## Calculated values of lattice parameter c, density of states near the Fermi level and volume per atom across crystals of the WC type that contain silver

This table summarises the lattice parameter c, density of states near the Fermi level and volume per atom of 6 crystals of the WC type that contain silver. Each value comes from a PBE calculation run in SIESTA.

```
crystal  c (Å)  DOS within 0.2 eV of the Fermi level (states/eV per atom)  volume per atom (Å³)
AgIr     4.856                                                       1.24                16.002
AgRu     4.849                                                       1.19                15.913
LiAg     4.379                                                       0.31                16.683
InAg     4.742                                                       0.30                21.419
AgAu     4.865                                                       0.28                18.061
AlAg     4.455                                                       0.24                17.139
```

The volume per atom and the density of states near the Fermi level broadly move in opposite directions: crystals with a larger volume per atom mostly show a lower density of states near the Fermi level. The tendency does not hold for InAg and AlAg. The volume per atom is 21.419 Å³ for InAg and 17.139 Å³ for AlAg, while the density of states near the Fermi level is 0.30 states/eV per atom and 0.24 states/eV per atom respectively, so the density of states near the Fermi level of InAg is higher. The highest density of states near the Fermi level in the table belongs to AgIr, at 1.24 states/eV per atom, and the lowest to AlAg, at 0.24 states/eV per atom. Slightly larger volumes than measured are usual for PBE, and the densities are correspondingly a little too low.